# Mean nearest-neighbour distance, density of states near the Fermi level and formation energy of crystals that contain indium

For 16 crystals that contain indium, the mean nearest-neighbour distance, density of states near the Fermi level and formation energy given here were calculated with PBEsol, using VASP 6.6.1. The column giving the mean atomic mass follows from the formula and therefore carries no computational uncertainty.

```
crystal             mean nearest-neighbour distance (Å)  DOS within 0.2 eV of the Fermi level (states/eV per atom)  formation energy (eV/atom)  mean atomic mass (u)
In5Sn (C2)                                       3.2860                                                      0.473                      0.0077                 115.5
MgIn2 (C2/m)                                     3.1744                                                      0.404                     -0.0753                  84.6
AlIn (WC type)                                   3.0980                                                      0.449                      0.1805                  70.9
Ga2In2GeTe5 (R3m)                                2.9611                                                      0.399                     -0.2086                 108.0
InTlBi2 (P3m1)                                   2.9301                                                      0.117                      0.1681                 184.3
InAgAu4 (R3)                                     2.8881                                                      0.295                     -0.1040                 168.4
In2Ag (P4/mmm)                                   2.8795                                                      0.327                     -0.0282                 112.5
AlIn3As4 (Pmmm)                                  2.8219                                                      0.367                      0.0527                  83.9
In4Cu (Ccce)                                     2.7189                                                      0.354                      0.0101                 104.6
InCuAgRh (Pmmm)                                  2.7096                                                      0.232                     -0.1240                  97.3
InCu2 (P-3m1)                                    2.5774                                                      0.306                      0.2370                  80.6
InCd2SbO2 (I4/mmm)                               2.3803                                                      0.138                     -0.6026                  82.2
InB4Sb5 (Cm)                                     2.3264                                                      0.136                      0.4160                  76.7
InCuSO (R3m)                                     2.2338                                                      0.250                     -0.6139                  56.6
InBPN (Pmc2_1)                                   1.8415                                                      0.102                     -0.1522                  42.7
InBN2 (P-3m1)                                    1.5988                                                      0.234                      0.3788                  38.4
```

In general, a higher density of states near the Fermi level goes together with a larger mean nearest-neighbour distance in this set, although the relation is not strict. One departure from this pattern concerns InCu2 and InTlBi2. The density of states near the Fermi level of InCu2 is higher (0.306 states/eV per atom against 0.117 states/eV per atom), while its mean nearest-neighbour distance is smaller (2.5774 Å against 2.9301 Å). For InCuAgRh and InBN2 the density of states near the Fermi level is nearly identical (0.232 states/eV per atom and 0.234 states/eV per atom), while the mean nearest-neighbour distance differs noticeably (2.7096 Å and 1.5988 Å).